**Results for films that contain arsenic: ionisation energy, band gap and electron affinity**

This table collects 10 films that contain arsenic. Their ionisation energy, band gap and electron affinity were calculated with Quantum ESPRESSO 7.5 at the PBE level. Before these calculations, the crystal structures had been relaxed with PBEsol.

```
crystal          crystal structure                     film  ionisation energy (eV)  band gap (eV)  electron affinity (eV)
CdAs(010)                        –   8 Å, As at the surface                   4.553          0.697                    3.86
In2AsP(11-20)                 P3m1                    8.4 Å                   5.231          1.325                    3.91
AlGaInAs3(100)                Imm2                    8.2 Å                   4.963          0.955                    4.01
Al2SbAs(11-20)                 R3m                    8.4 Å                   5.061          0.847                    4.21
Al3Ga2AsP4(010)                 Cm                    7.8 Å                   5.523          1.248                    4.28
B3BiSbAs(11-20)               P3m1                    7.3 Å                   4.587          0.209                    4.38
Al7Sb2As5(110)                   –  14 Å, Sb at the surface                   4.702          0.281                    4.42
GaAs(110)              zinc blende                    6.0 Å                   4.971          0.220                    4.75
RuAs2(010)                    Pnnm                   15.4 Å                   4.949          0.181                    4.77
B6As(10-11)                   R-3m                    9.7 Å                   5.413          0.203                    5.21
```

- The band gap spans from 0.181 eV for RuAs2(010) up to 1.325 eV for In2AsP(11-20).
- Crystals with a larger band gap tend to have a smaller electron affinity, though not in every case.
- The trend does not hold for Al3Ga2AsP4(010) and CdAs(010). Al3Ga2AsP4(010) has a larger band gap than CdAs(010) (1.248 eV and 0.697 eV). Its electron affinity of 4.28 eV is still larger than the 3.86 eV of CdAs(010).